How films that contain rubidium compare: mean nearest-neighbour distance and ionisation energy

GPAW was used to compute the mean nearest-neighbour distance and ionisation energy of 9 films that contain rubidium with PBE. The table collects the results.

```
crystal           crystal structure                     film  mean nearest-neighbour distance (Å)  ionisation energy (eV)
Rb4AuIrC4(11-20)              P-3m1                    5.5 Å                               2.1107                   1.118
Rb2KI3(001)                       –  11 Å, Rb at the surface                               3.5937                   5.484
Rb2PdC2(11-20)                P-3m1                   10.9 Å                               2.1040                   2.341
CsRbI2(11-20)                     –  11 Å, Rb at the surface                               3.6775                   5.219
Rb2Se(111)             antifluorite                   18.4 Å                               3.5089                   3.025
CsRb2I3(110)                      –  10 Å, Rb at the surface                               3.9071                   5.063
CsRbGa2S4(100)                   C2                    7.1 Å                               2.5771                   4.682
Cs2Rb2Se3S3(010)                 Cm                   11.9 Å                               2.7150                   4.439
Cs2RbKI4(11-20)                   –   11 Å, K at the surface                               3.6071                   5.278
```

At the top for ionisation energy stands Rb2KI3(001), with 5.484 eV. At the bottom stands Rb4AuIrC4(11-20), with 1.118 eV. In most cases, the crystal with the higher ionisation energy also has the larger mean nearest-neighbour distance.

Rb2KI3(001) and CsRb2I3(110) go against the trend. The ionisation energy is 5.484 eV for Rb2KI3(001) and 5.063 eV for CsRb2I3(110). But the mean nearest-neighbour distance is 3.5937 Å for Rb2KI3(001) and 3.9071 Å for CsRb2I3(110), so it is smaller for Rb2KI3(001). The same happens with CsRbGa2S4(100) and Rb2Se(111). Of the two, CsRbGa2S4(100) has the higher ionisation energy (4.682 eV against 3.025 eV). Its mean nearest-neighbour distance, though, is smaller: 2.5771 Å against 3.5089 Å.